Substitution energy, distance to the site's neighbours and change in volume per atom of cadmium-doped crystals that contain boron

The table we put together listed the substitution energy, distance to the site's neighbours and change in volume per atom of 9 cadmium-doped crystals that contain boron, all calculated with MACE-MPA-0 in MACE 0.3.16.

| crystal | crystal structure | defect | substitution energy (eV) | mean distance to neighbours (Å) | change in volume (%) |
|---|---|---|---|---|---|
| BN | zinc blende | Cd-doped, cell of 54 atoms | 11.272 | 1.9531 | 4.8 |
| AlB2N3 | I-4m2 | Cd-doped, cell of 30 atoms | 5.713 | 2.0610 | 3.6 |
| AlGaB2N4 | P3m1 | Cd-doped, cell of 32 atoms | 3.801 | 2.0879 | 3.5 |
| ScBAs2 | Cm | Cd-doped, cell of 36 atoms | 2.714 | 3.0887 | 0.3 |
| MgAlB4 | Immm | Cd-doped, cell of 24 atoms | 2.460 | 2.5252 | 4.0 |
| MgB2 | P6/mmm | Cd-doped, cell of 24 atoms | 2.117 | 2.5453 | 1.7 |
| AlMoB | Cmcm | Cd-doped, cell of 30 atoms | 1.835 | 2.5255 | 1.6 |
| GaBP2 | P-4m2 | Cd-doped, cell of 32 atoms | 1.156 | 2.4587 | 1.4 |
| AlInBAs3 | P3m1 | Cd-doped, cell of 24 atoms | 0.162 | 2.5950 | −0.4 |

For substitution energy, the range ran from 0.162 eV for Cd-doped AlInBAs3 up to 11.272 eV for Cd-doped BN. As a tendency rather than a strict rule, the crystals with the larger changes in volume per atom also had the higher substitution energies. One exception was Cd-doped MgAlB4 against Cd-doped AlGaB2N4. Cd-doped MgAlB4 had the larger change in volume per atom (4.0 % against 3.5 %), yet its substitution energy was lower, 2.460 eV against 3.801 eV. Averaged over the 3 crystals that contain nitrogen, the substitution energy came to 6.929 eV, and over the rest to 1.741 eV. The defect energies were for neutral defects, with atoms exchanged with the pure elements.